## The elastic constant C12, Poisson's ratio and lattice parameter a of crystals of the CdI2 type

In this table you will find 6 crystals of the CdI2 type. I computed their elastic constant C12, Poisson's ratio and lattice parameter a with rev-vdW-DF2, running CP2K.

| crystal | C12 (GPa) | Poisson's ratio | a (Å) |
|---|---|---|---|
| SnSe2 | 26.8 | 0.2693 | 3.922 |
| SnS2 | 32.2 | 0.2490 | 3.742 |
| TaSe2 | 25.5 | 0.2216 | 3.492 |
| TiS2 | 30.7 | 0.2154 | 3.391 |
| NbS2 | 33.5 | 0.2091 | 3.366 |
| ZrO2 | 79.7 | 0.1815 | 3.282 |

The lattice parameter a ranges from 3.282 Å for ZrO2 up to 3.922 Å for SnSe2. The ranking by lattice parameter a carries over unchanged to Poisson's ratio.